Data set of longitudinal speed of sound, shear modulus and transverse speed of sound for crystals of space group P2_1/m

For 11 crystals of space group P2_1/m, the table reports the longitudinal speed of sound, shear modulus and transverse speed of sound. These are calculated values: UPET was used with PET-OMat-S throughout.

```
crystal    longitudinal speed of sound (km/s)  shear modulus (GPa)  transverse speed of sound (km/s)
Nb2CrMoN2                                 7.4                  138                              4.08
CoPdB2                                    6.3                   76                              3.01
Ni3PdSi4                                  6.0                   57                              2.99
Ni2SiGe                                   5.6                   55                              2.81
RuRe3                                     5.3                  143                              2.78
Ni6MoSn                                   5.5                   71                              2.73
PdPtSi2                                   5.0                   65                              2.58
Pd2SiGe                                   4.9                   45                              2.36
CoPtB2                                    5.2                   60                              2.23
Pt2SiGe                                   4.2                   50                              1.99
K6InAs3                                   2.5                    4                              1.26
```

Looking at the transverse speed of sound and the longitudinal speed of sound side by side, the two tend to rise together. Not every pair follows the trend. RuRe3, whose transverse speed of sound is higher than that of Ni6MoSn (2.78 km/s versus 2.73 km/s), has a longitudinal speed of sound of 5.3 km/s, which is lower than the 5.5 km/s found for Ni6MoSn. The series Ni2SiGe 5.6 km/s, Pd2SiGe 4.9 km/s, Pt2SiGe 4.2 km/s replaces one element by the next heavier member of its group each time. The longitudinal speed of sound decreases at each step.